Crystals that contain iron compared by net spin moments per atom

None of the values in this table are measured. The net spin moments per atom of these 8 crystals that contain iron come from r2SCAN calculations carried out in VASP 6.6.1. Before these calculations, the structures had been relaxed with PBE+U, which is not the method used for the values here. Unlike the other columns, the mean atomic mass needs no calculation, since the formula alone fixes it.

| crystal | structure | net moment per atom (μB) | mean atomic mass (u) |
|---|---|---|---|
| Li5Fe5Co2O12 | C2 | 1.292 | 25.99 |
| Cs5MnFe2O6 | I-42d | 0.857 | 66.23 |
| Cs2FeCoF6 | P-3m1 | 0.700 | 49.46 |
| FeNiF5 | C2/c | 0.429 | 29.93 |
| CsNa2FeO3 | Pmmn | 0.000 | 40.39 |
| Ti2CdFeO6 | Pmc2_1 | 0.000 | 36.00 |
| Li2FeOF3 | P4_1 | 0.000 | 20.39 |
| NaMnFeF6 | P321 | 0.000 | 27.53 |

For this set of crystals, net spin moment per atom and mean atomic mass appear to be unrelated.